Here are 13 crystals of space group R-3 that contain oxygen with their density, volume per atom, effective electron mass and band gap. These values come from PBE calculations run in VASP.

```
crystal     density (g/cm³)  volume per atom (Å³)  electron mass (mₑ)  band gap (eV)
Li8SnO6               3.319                  9.01               0.605            3.8
Li2TaVO6              5.605                 10.12               0.635            1.4
WSO6                  6.298                 10.28               1.005            1.9
SiSn3O8               6.789                 10.44               0.154            1.0
Y2AlGaO6              5.659                 10.87               0.542            4.7
Na2BiPO6              5.640                 11.24               2.411            0.4
CaSnB2O6              4.019                 11.42               0.707            3.7
Na2MgSi2O6            2.722                 12.33               0.429            3.2
SrSnB2O6              4.357                 12.35               0.662            3.6
Li2HgSi2O6            4.166                 13.28               0.415            1.6
Cs2SnH6O6             3.957                 13.61               0.435            3.5
La3LuO6               6.611                 17.27               0.587            3.9
La3YO6                5.659                 17.66               0.598            3.9
```

Of all the entries, Na2MgSi2O6 has the lowest density (2.722 g/cm³), while SiSn3O8 has the highest (6.789 g/cm³). If you compare the effective electron mass column with the density column, there is no clear pattern between them in this set. Bear in mind that some of these crystals exist only on paper, and calculations of this kind cannot tell whether all of them can be made.